The density and volume per atom in the following table were computed in UPET with PET-OMAD-S, for 12 crystals of three elements. Unlike the other columns, the mean atomic mass was not calculated but taken from the formula.

| crystal | density (g/cm³) | mean atomic mass (u) | volume per atom (Å³) |
|---|---|---|---|
| Zr3TiN4 (P4/mmm) | 7.0 | 47 | 11.25 |
| TaNb3O8 (C222) | 6.9 | 49 | 11.83 |
| InCuO2 (R-3m) | 6.4 | 53 | 13.65 |
| SiPbC2 (P6_3mc) | 7.7 | 65 | 14.00 |
| Cu6AsP3 (R-3m) | 5.9 | 55 | 15.38 |
| Na4PbO4 (P-1) | 4.3 | 40 | 15.74 |
| LiMg2Pt (Heusler) | 6.5 | 63 | 16.09 |
| Y3PbS4 (Pm-3m) | 5.8 | 75 | 21.69 |
| SrPbS2 (P4/mmm) | 5.7 | 90 | 26.20 |
| Cs2HgO2 (I4/mmm) | 6.0 | 100 | 27.42 |
| GeSn2Te4 (C2/m) | 6.5 | 117 | 29.74 |
| K2SnBr6 (Fm-3m) | 3.9 | 75 | 32.36 |

On the whole, the volume per atom tends to be larger where the mean atomic mass is higher. InCuO2 and Na4PbO4 go against this. The mean atomic mass of InCuO2 is higher (53 u against 40 u), but its volume per atom is smaller than that of Na4PbO4 (13.65 Å³ against 15.74 Å³). The same happens with Cs2HgO2 and K2SnBr6. Although Cs2HgO2 has a higher mean atomic mass than K2SnBr6 (100 u versus 75 u), it has a volume per atom of 27.42 Å³, which is smaller than the 32.36 Å³ found for K2SnBr6. The smallest volume per atom belongs to Zr3TiN4, at 11.25 Å³. The largest belongs to K2SnBr6, at 32.36 Å³.